Calculations with PBEsol, carried out in VASP 6.6.1, yielded the refractive index and Young's modulus of the 7 crystals of space group Cm that contain sulfur shown in the table.

```
crystal	long-wavelength refractive index	Young's modulus (GPa)
Be6TeS5	2.429	146.7
Zn2SeS	2.592	82.5
Zn5SeS4	2.515	87.3
MgCdSeS	2.345	42.9
Mg4Te3S	2.320	32.8
CaMg2CdS4	2.120	31.9
Zn3Al3AsP2S3	2.709	100.9
```

With 146.7 GPa, the Young's modulus of Be6TeS5 is the highest in the table. That of CaMg2CdS4, 31.9 GPa, is the lowest. In most cases, the refractive index is higher where the Young's modulus is higher. An exception is formed by Be6TeS5 and Zn2SeS: Be6TeS5 has the higher Young's modulus (146.7 GPa against 82.5 GPa), yet its refractive index is lower (2.429 against 2.592).